## Formation energy, longitudinal speed of sound and transverse speed of sound of crystals that contain cadmium

This table gives calculated formation energy, longitudinal speed of sound and transverse speed of sound for 14 crystals that contain cadmium. All values come from PBE calculations that we run in VASP.

| crystal | structure | formation energy (eV/atom) | longitudinal speed of sound (km/s) | transverse speed of sound (km/s) |
|---|---|---|---|---|
| Mg4CdO5 | Immm | -2.3248 | 7.616 | 4.4 |
| ZnIn4CdO8 | F-43m | -1.4768 | 5.459 | 2.7 |
| MnCdO2 | C2/m | -1.1484 | 5.333 | 2.5 |
| CdSnF4 | R-3m | -2.1906 | 4.408 | 1.9 |
| ZnCd2S3 | P3m1 | -0.6627 | 4.354 | 2.1 |
| CdSe | rock salt | -0.4743 | 3.808 | 2.0 |
| ZnCdSe2 | Pmc2_1 | -0.6525 | 3.804 | 1.9 |
| MgCd2HgSe4 | Pmm2 | -0.6686 | 3.443 | 1.7 |
| Cd4Te2SeS | P3m1 | -0.5089 | 3.340 | 1.6 |
| ZnCdTe2 | P3m1 | -0.4363 | 3.302 | 1.7 |
| Cd3Te2Se | Imm2 | -0.5061 | 3.219 | 1.6 |
| CdTe | zinc blende | -0.4584 | 3.143 | 1.5 |
| CdPbTe2 | R-3m | -0.3410 | 2.974 | 1.5 |
| LiCd3 | Cu3Au type | -0.1600 | 2.854 | 1.4 |

Of all the crystals here, LiCd3 shows the highest formation energy, at -0.1600 eV/atom, while Mg4CdO5 shows the lowest formation energy, at -2.3248 eV/atom. The formation energy and the longitudinal speed of sound mostly move in opposite directions: a higher formation energy usually comes with a lower longitudinal speed of sound. Compared with MgCd2HgSe4, CdSe goes against the trend. It has a higher formation energy, -0.4743 eV/atom instead of -0.6686 eV/atom, and still its longitudinal speed of sound of 3.808 km/s is higher than the 3.443 km/s of MgCd2HgSe4. The 3 crystals that contain oxygen have a mean formation energy of -1.6500 eV/atom, while the others average -0.6418 eV/atom.